## Gap between filled and empty levels and maximum atomic spin moment of point defects in crystals that contain calcium

The following table gathers the gap between filled and empty levels and maximum atomic spin moment of 13 point defects in crystals that contain calcium. All values come from calculations with mBJ, carried out in VASP. All crystal structures had first been relaxed with r2SCAN, and the calculations were then carried out on those structures.

```json
[
  {"crystal": "CaMg3H8", "crystal structure": "Immm", "defect": "H vacancy (next to 1 Ca, 1 H and 2 Mg), cell of 23 atoms", "gap between filled and empty levels (eV)": 1.383, "max. spin moment of an atom (μB)": 0.07},
  {"crystal": "CaTaAlO5", "crystal structure": "C2/c", "defect": "Hg-doped, cell of 32 atoms", "gap between filled and empty levels (eV)": 0.797, "max. spin moment of an atom (μB)": 0.40},
  {"crystal": "CaTe2", "crystal structure": "Pa-3", "defect": "As-doped, cell of 24 atoms", "gap between filled and empty levels (eV)": 0.000, "max. spin moment of an atom (μB)": 0.33},
  {"crystal": "CaMgC2O6", "crystal structure": "R-3", "defect": "Ga-doped, cell of 40 atoms", "gap between filled and empty levels (eV)": 0.000, "max. spin moment of an atom (μB)": 0.30},
  {"crystal": "CaCu2O2", "crystal structure": "I4_1/amd", "defect": "25% Co", "gap between filled and empty levels (eV)": 1.645, "max. spin moment of an atom (μB)": 1.96},
  {"crystal": "Ca2AsI", "crystal structure": "P3m1", "defect": "25% Sn", "gap between filled and empty levels (eV)": 0.000, "max. spin moment of an atom (μB)": 0.45},
  {"crystal": "K2CaC2O6", "crystal structure": "R-3m", "defect": "25% Sr", "gap between filled and empty levels (eV)": 2.848, "max. spin moment of an atom (μB)": 0.21},
  {"crystal": "SrCaOsH6", "crystal structure": "F-43m", "defect": "Co-doped, cell of 36 atoms", "gap between filled and empty levels (eV)": 0.000, "max. spin moment of an atom (μB)": 0.69},
  {"crystal": "CaMgFeH6", "crystal structure": "F-43m", "defect": "Al-doped, cell of 36 atoms", "gap between filled and empty levels (eV)": 0.000, "max. spin moment of an atom (μB)": 0.26},
  {"crystal": "Ca3LiMgB3N6", "crystal structure": "R-3m", "defect": "O-doped, cell of 28 atoms", "gap between filled and empty levels (eV)": 1.600, "max. spin moment of an atom (μB)": 0.19},
  {"crystal": "CaWO4", "crystal structure": "I4_1/a", "defect": "Ta-doped, cell of 24 atoms", "gap between filled and empty levels (eV)": 0.310, "max. spin moment of an atom (μB)": 0.41},
  {"crystal": "CaMoO4", "crystal structure": "I4_1/a", "defect": "12.5% N", "gap between filled and empty levels (eV)": 2.313, "max. spin moment of an atom (μB)": 0.58},
  {"crystal": "SrCaO2", "crystal structure": "R-3m", "defect": "As-doped, cell of 28 atoms", "gap between filled and empty levels (eV)": 1.543, "max. spin moment of an atom (μB)": 0.42}
]
```

Within this set of crystals, the gap between filled and empty levels and the maximum atomic spin moment vary without any clear connection between them.